# Densities of states near the Fermi level in crystals that contain gold

Listed below are 11 crystals that contain gold with their densities of states near the Fermi level, as computed with r2SCAN in VASP 6.6.1. The column of mean atomic mass depends only on the formula of each crystal, not on the calculations.

```
crystal    structure  DOS within 0.2 eV of the Fermi level (states/eV per atom)  mean atomic mass (u)
Cu7Au          P-6m2                                                      0.325                 80.22
InAgAu           R3m                                                      0.330                139.89
AuHgPd2      Heusler                                                      0.279                152.60
V3Au           Pm-3n                                                      1.625                 87.45
Cs2AuAsI6     P4/mmm                                                      0.262                129.91
Au3PdSn4        P2/m                                                      0.321                146.52
Au2SiP2         Cmcm                                                      0.310                 96.79
InCu3AuBi      P-6m2                                                      0.280                118.57
Nb3Au4        I4/mmm                                                      0.720                152.37
InAuSn            Cm                                                      0.314                143.50
Cs2TlAuI6     P4/mmm                                                      0.302                142.86
```

No clear relation between the density of states near the Fermi level and the mean atomic mass is apparent in the table. Au2SiP2 and InAuSn differ little in density of states near the Fermi level, 0.310 states/eV per atom compared with 0.314 states/eV per atom, but considerably in mean atomic mass, 96.79 u compared with 143.50 u. Of the crystals listed, V3Au has the highest density of states near the Fermi level (1.625 states/eV per atom) and Cs2AuAsI6 the lowest (0.262 states/eV per atom).